# Computed bulk modulus and formation energy for crystals that contain nickel

We calculate bulk modulus and formation energy for 6 crystals that contain nickel with PBEsol, running VASP 6.6.1, and list the results below.

| crystal | bulk modulus (GPa) | formation energy (eV/atom) |
|---|---|---|
| NiTc3 (Cu3Au type) | 312 | -0.006 |
| Ni6Cu2C (Fm-3m) | 218 | -0.005 |
| FeNiSi2 (Pmn2_1) | 206 | -0.584 |
| TiNi2Sn (Heusler) | 174 | -0.495 |
| TiNiSi2 (P4/mmm) | 170 | -0.604 |
| Lu3NiPt2Bi3 (Imm2) | 101 | -0.906 |

For the formation energy, Ni6Cu2C leads the table with -0.005 eV/atom, and Lu3NiPt2Bi3 comes last with -0.906 eV/atom. We see a general tendency for a higher formation energy to go with a higher bulk modulus. Compare Ni6Cu2C with NiTc3: the formation energy of Ni6Cu2C is higher (-0.005 eV/atom against -0.006 eV/atom), and still its bulk modulus is lower, at 218 GPa against 312 GPa.